The following values of energy above the bulk, mean nearest-neighbour distance and layer spacing were calculated for 11 sheets that contain tellurium with PET-OMat-S+D3(BJ), using UPET 0.3.1.

| crystal | form | energy above the bulk (J/m²) | mean nearest-neighbour distance (Å) | layer spacing (Å) |
|---|---|---|---|---|
| Bi4AsTe4Cl | 2 layers | 0.42 | 3.01 | 9.756 |
| Sb2As2Te5Se | 2 layers | 0.43 | 2.84 | 9.754 |
| Bi2Te2S | 3 layers | 0.37 | 3.00 | 9.748 |
| Sc2Te2S | 2 layers | 0.42 | 2.70 | 9.720 |
| InTe | 2 layers | 0.31 | 2.82 | 8.737 |
| GaIn5Te3Se3 | 2 layers | 0.31 | 2.65 | 8.463 |
| GaTe | 2 layers | 0.31 | 2.56 | 8.210 |
| ZrGeTe4 | 2 layers | 0.55 | 2.75 | 7.886 |
| As2Te3 | 3 layers | 0.58 | 2.74 | 6.990 |
| Mo3TeSeS4 | 2 layers | 0.54 | 2.44 | 6.383 |
| MoTe4Br | 2 layers | 0.41 | 2.75 | 6.382 |

In these data, the energy above the bulk gives no clear indication of the layer spacing.